## Volume per atom and density of states near the Fermi level calculated for crystals of space group Amm2

Calculated values of the volume per atom and density of states near the Fermi level for 18 crystals of space group Amm2 are summarized below. The calculations used PBEsol as implemented in SIESTA. The column for the mean atomic mass is derived from the formula rather than from the calculations.

```
crystal      volume per atom (Å³)  mean atomic mass (u)  DOS within 0.2 eV of the Fermi level (states/eV per atom)
CrWB2                        9.30                  64.4                                                      0.566
Ta4NbN5                     10.64                  88.7                                                      0.046
Ta3CN2                      11.47                  97.1                                                      0.216
VWO5                        12.45                  45.0                                                      0.372
BaSrTa2O6                   13.22                  68.3                                                      0.242
TaWO5                       13.43                  63.5                                                      0.449
Co2Cu3AgSn2                 13.98                  81.7                                                      0.678
Ta2Co3Mo3                   14.09                 103.3                                                      1.232
PtRu2W                      14.35                 145.3                                                      0.794
Zr2HfTiN2                   14.72                  72.8                                                      0.504
Cu5AuSn2                    14.96                  94.0                                                      0.259
Ru2W3Mo                     15.03                 141.6                                                      0.819
AlB3Sb2P2                   16.92                  45.6                                                      0.153
Mg6CuSb                     20.98                  41.4                                                      0.319
Mg6AgSb                     21.54                  46.9                                                      0.362
TaVS5                       23.18                  56.0                                                      0.611
Au2PbSbP                    25.39                 150.8                                                      0.364
Ca4Bi2PN                    25.78                  77.9                                                      0.222
```

Among these crystals, Ca4Bi2PN has the largest volume per atom, 25.78 Å³, and CrWB2 the smallest, 9.30 Å³. Within this table, the volume per atom and the mean atomic mass show no clear relation. A similar volume per atom does not imply a similar mean atomic mass, as Au2PbSbP and Ca4Bi2PN show: 25.39 Å³ and 25.78 Å³ in volume per atom, but 150.8 u and 77.9 u in mean atomic mass.